**Computed minimum optical phonon frequency, elastic constant C33 and Debye temperature for crystals that contain cobalt**

Below are 12 crystals that contain cobalt. The minimum optical phonon frequency, elastic constant C33 and Debye temperature shown for them are MACE-MPA-0 results from MACE.

| crystal | structure | min. optical phonon at Γ (cm⁻¹) | C33 (GPa) | elastic Debye temperature (K) |
|---|---|---|---|---|
| Al2CoPt | P4/mmm | 103.25 | 225.88 | 377.4 |
| TiCo2W | P4/mmm | 122.75 | 261.42 | 390.7 |
| FeCo2Pt2 | I4/mmm | 65.40 | 221.12 | 304.0 |
| TaCo6Mo | P4/mmm | 116.49 | 342.08 | 482.7 |
| AlCo4Ge3 | R3 | 131.67 | 281.21 | 481.2 |
| TiAl3Co3W | R-3m | -52.20 | 312.32 | 418.7 |
| Co2BrN | P3m1 | 84.57 | 106.00 | 287.3 |
| LaGa5Co | P4/mmm | 31.86 | 138.67 | 338.6 |
| Fe2Co3Ni3 | P-4m2 | 142.72 | 259.50 | 472.6 |
| TiCo3Ir3Mo | P-4m2 | 107.70 | 401.54 | 445.9 |
| TiAl3Co2 | P-3m1 | 77.70 | 232.44 | 422.9 |
| Co2NiCu | I4/mmm | 168.53 | 268.81 | 481.2 |

Now compare the minimum optical phonon frequency with the Debye temperature. Crystals whose minimum optical phonon frequency is higher mostly have a higher Debye temperature too. This is a tendency, not a strict rule. Co2BrN and TiAl3Co3W break the pattern. The minimum optical phonon frequency of Co2BrN is higher: 84.57 cm⁻¹ against -52.20 cm⁻¹. But its Debye temperature is lower: 287.3 K against 418.7 K. Here is another exception. Fe2Co3Ni3 has the higher minimum optical phonon frequency, 142.72 cm⁻¹ against 116.49 cm⁻¹ for TaCo6Mo. Still, its Debye temperature is lower: 472.6 K against 482.7 K. Co2NiCu has the highest minimum optical phonon frequency here, 168.53 cm⁻¹. TiAl3Co3W has the lowest, -52.20 cm⁻¹. Here is how to read a minus sign in this table. It marks an imaginary phonon frequency. An imaginary frequency means the structure is not stable in this form.